## Maximum zone-centre phonon frequency without LO shift, density of states near the Fermi level, minimum optical phonon frequency and mean nearest-neighbour distance for a set of crystals of space group P4/nmm

Listed below are the maximum zone-centre phonon frequency without LO shift, density of states near the Fermi level, minimum optical phonon frequency and mean nearest-neighbour distance of 13 crystals of space group P4/nmm. None of the values is taken from experiment: each was calculated with HSE06, with the unnamed plane-wave code used for the runs.

```
crystal  max. phonon at Γ, no LO shift (cm⁻¹)  DOS within 0.2 eV of the Fermi level (states/eV per atom)  min. optical phonon at Γ (cm⁻¹)  mean nearest-neighbour distance (Å)
ScHfSn                                 200.60                                                       0.41                               91                               3.0072
AgPt                                   179.03                                                       0.43                               77                               2.7884
ZrTaSi                                 361.48                                                       0.34                              134                               2.7401
HfTaSi                                 370.12                                                       0.31                              103                               2.7203
PtRh                                   244.50                                                       0.98                               87                               2.6659
PtRu                                   254.09                                                       0.57                               95                               2.6331
TiCu                                   320.48                                                       0.44                              183                               2.5941
Cu2Ag                                  214.53                                                       0.25                               54                               2.5387
ZrCoGe2                                325.07                                                       0.31                              102                               2.5357
TaNbN                                  590.71                                                       0.45                              101                               2.2241
TiTa2N                                 677.52                                                       0.38                               74                               2.2091
TiMo2N                                 651.74                                                       0.38                              110                               2.1831
TiV2N                                  644.01                                                       0.52                               74                               2.0948
```

- On the whole, a larger mean nearest-neighbour distance is accompanied by a lower maximum zone-centre phonon frequency without LO shift, though some exceptions occur.
- Exceptions do occur. For ZrTaSi, a mean nearest-neighbour distance of 2.7401 Å is found together with a maximum zone-centre phonon frequency without LO shift of 361.48 cm⁻¹, and for Cu2Ag, a mean nearest-neighbour distance of 2.5387 Å together with a maximum zone-centre phonon frequency without LO shift of 214.53 cm⁻¹. Thus ZrTaSi has the larger mean nearest-neighbour distance, but its maximum zone-centre phonon frequency without LO shift is higher.
- The maximum zone-centre phonon frequency without LO shift ranges from 179.03 cm⁻¹ for AgPt to 677.52 cm⁻¹ for TiTa2N.